The table holds calculated mean nearest-neighbour distance, density and band gap for 6 crystals of space group Pm-3m that contain sulfur. The method was LAK, and the program was VASP.

| crystal | mean nearest-neighbour distance (Å) | density (g/cm³) | band gap (eV) |
|---|---|---|---|
| S | 2.603 | 3.019 | 0.000 |
| Sr4SeS3 | 3.071 | 3.767 | 3.072 |
| Ba4Se3S | 3.329 | 4.604 | 2.581 |
| Sr4Se3S | 3.132 | 4.185 | 2.933 |
| Mg3PbS4 | 2.757 | 4.047 | 0.000 |
| MgPb3S4 | 2.974 | 6.110 | 0.597 |

There is a trend. A larger band gap tends to go with a larger mean nearest-neighbour distance. Compare Sr4SeS3 and Ba4Se3S. The band gap is larger for Sr4SeS3, 3.072 eV against 2.581 eV. Still, the mean nearest-neighbour distance of Sr4SeS3 is smaller, 3.071 Å against 3.329 Å. 3 crystals in the table contain selenium. Their mean band gap is 2.862 eV. The other crystals have a mean band gap of 0.199 eV.